The table lists the ionisation energy and minimum direct gap of 12 films with (100) faces, calculated with vdW-DF-cx in SIESTA 5.4.2. Structural relaxation was performed with PBEsol before the property calculations.

\begin{tabular}{lrrrr}
\hline
crystal & crystal structure & film & ionisation energy (eV) & minimum direct gap (eV) \\
\hline
Sr4BiSb(100) & I4mm & 5.0 Å & 0.79 & 0.321 \\
NaZnAs(100) & P4/nmm & 8.2 Å & 3.43 & 0.412 \\
AlIn4As3P2(100) & I-4m2 & 6.3 Å & 5.02 & 0.869 \\
SnPb4Se5(100) & I4/mmm & 4.3 Å & 4.66 & 1.426 \\
Ga3AsP2(100) & Cmc2\_1 & 17.5 Å & 5.00 & 1.454 \\
LiAgSe(100) & P2\_1 & 8.2 Å & 5.15 & 1.905 \\
Zn4CdSe5(100) & I-4m2 & 6.1 Å & 5.52 & 1.990 \\
La2Si3N4O3(100) & P-42\_1m & 11.7 Å & 3.96 & 1.996 \\
MgTaNbO6(100) & P-42\_1m & 9.5 Å & 7.80 & 2.760 \\
TaPO5(100) & P4/nmm & 6.5 Å & 7.93 & 3.106 \\
NbAlO4(100) & C2/m & 17.4 Å & 7.61 & 3.237 \\
HfO2(100) & P4\_2/nmc & 8.9 Å & 5.06 & 3.384 \\
\hline
\end{tabular}

In most cases the ionisation energy is higher where the minimum direct gap is larger. Compared with AlIn4As3P2(100), La2Si3N4O3(100) has a larger minimum direct gap (1.996 eV against 0.869 eV), while its ionisation energy is lower (3.96 eV against 5.02 eV).

A second exception is HfO2(100) against MgTaNbO6(100): the minimum direct gap of HfO2(100) is larger (3.384 eV against 2.760 eV), yet its ionisation energy is lower (5.06 eV against 7.80 eV). For the subset of 5 crystals that contain oxygen, the mean minimum direct gap is 2.897 eV. For the remaining crystals it is 1.197 eV. The largest minimum direct gap is found for HfO2(100), the smallest minimum direct gap for Sr4BiSb(100).